### Point defects in crystals that contain yttrium: defect formation energy, outward shift of the neighbours and maximum gap near the Fermi level

For 7 point defects in crystals that contain yttrium we calculated defect formation energy, outward shift of the neighbours and maximum gap near the Fermi level with r2SCAN+D3(BJ), using the unnamed code, and collected the results in the table.

```
crystal	crystal structure	defect	defect formation energy (eV)	mean outward shift of neighbours (Å)	max. gap near the Fermi level (eV)
YAl6GaIn4N12	P1	Ga-on-In antisite (site 1 of 4), cell of 24 atoms	-0.91	-0.148	2.223
Y3Sc2Al3O12	Ia-3d	Sc-on-Y antisite, cell of 80 atoms	1.05	-0.066	4.649
LaYO3	R32	O vacancy (site 1 of 2), cell of 39 atoms	7.12	0.039	3.266
La5YO9	Cm	O vacancy (site 4 of 9), cell of 44 atoms	6.93	0.082	3.471
BaY2O4	spinel	Ba vacancy, cell of 27 atoms	9.42	0.090	3.529
Y2O3	Ia-3	Y vacancy (site 1 of 2), cell of 39 atoms	5.41	0.216	4.136
YInCdO4	R3m	In vacancy, cell of 27 atoms	8.60	0.374	1.170
```

In this table, the defect formation energy and the maximum gap near the Fermi level are not related in any clear way. Of all entries, the Sc-on-Y antisite in Y3Sc2Al3O12 has the largest maximum gap near the Fermi level (4.649 eV) and the In vacancy in YInCdO4 the smallest maximum gap near the Fermi level (1.170 eV).